For 7 crystals that contain tellurium, the minimum direct gaps were calculated with AM05, using SIESTA 5.4.2, and are given in the following table. The geometries on which these values rest were obtained by relaxation with r2SCAN. The column of mean atomic masses does not derive from the calculations. It follows from the composition given by the formula.

```
crystal           minimum direct gap (eV)  mean atomic mass (u)
Cs2Te3 (Cmc2_1)                      0.71                 129.7
Pb3TeSe2 (C2/c)                      0.56                 151.2
CdPbTeS (R3m)                        0.94                 119.8
Zn5TeSe4 (I-4m2)                     1.19                  77.0
Sn2TeS3 (C2)                         1.60                  76.9
AlInAg2Te4 (I-4)                     0.68                 108.5
LaScB2Te6 (R-3)                      1.10                  97.1
```

A higher mean atomic mass goes, as a rule, with a smaller minimum direct gap. Of Cs2Te3 and AlInAg2Te4, it is Cs2Te3 that has the higher mean atomic mass (129.7 u, against 108.5 u for AlInAg2Te4). Its minimum direct gap, however, is larger: 0.71 eV against 0.68 eV. The largest minimum direct gap in the table belongs to Sn2TeS3, with 1.60 eV, and the smallest to Pb3TeSe2, with 0.56 eV. It should be kept in mind that these calculations say nothing about whether all of the crystals can be made. Several of them exist only on paper.